For this report I calculated the bulk modulus, mean nearest-neighbour distance and estimated Vickers hardness of 16 crystals of space group Cm that contain phosphorus with MACE-MPA-0, using MACE 0.3.16, and the results are collected in the table.

| crystal | bulk modulus (GPa) | mean nearest-neighbour distance (Å) | estimated Vickers hardness (GPa) |
|---|---|---|---|
| Ga4Sb2AsP | 55.5 | 2.483 | 5 |
| Al8In2Sb4AsP5 | 67.9 | 2.462 | 4 |
| In3AsPN | 69.9 | 2.368 | 4 |
| AlGa3In2AsP5 | 74.6 | 2.432 | 5 |
| Al3In2As2P3 | 77.5 | 2.433 | 5 |
| Al2Ga2InAs2P3 | 79.5 | 2.419 | 6 |
| Al4SbAsP2 | 79.8 | 2.423 | 5 |
| Al8In2As5P5 | 82.5 | 2.422 | 5 |
| Al2Ga2InAsP4 | 82.7 | 2.406 | 6 |
| Al5GaAs5P | 83.2 | 2.445 | 6 |
| Al3Ga3As2P4 | 84.5 | 2.400 | 6 |
| Al5As4P | 86.9 | 2.438 | 6 |
| Al2Ga4P3N3 | 92.6 | 2.079 | 6 |
| Al5GaP3N3 | 108.9 | 2.070 | 7 |
| B3AsP2 | 161.0 | 1.993 | 15 |
| B6PN5 | 296.7 | 1.609 | 28 |

I found the highest bulk modulus for B6PN5, at 296.7 GPa, while the lowest belongs to Ga4Sb2AsP, at 55.5 GPa. There is a rough trend in the table. The crystals with a higher bulk modulus usually also have a higher estimated Vickers hardness.

An example that breaks the pattern is In3AsPN compared with Ga4Sb2AsP. Its bulk modulus (69.9 GPa) is higher than that of Ga4Sb2AsP (55.5 GPa), and still its estimated Vickers hardness (4 GPa) is lower than the 5 GPa of Ga4Sb2AsP. Averaged over the 13 crystals that contain arsenic, the bulk modulus is 83.5 GPa. For the remaining crystals the average is 166.1 GPa.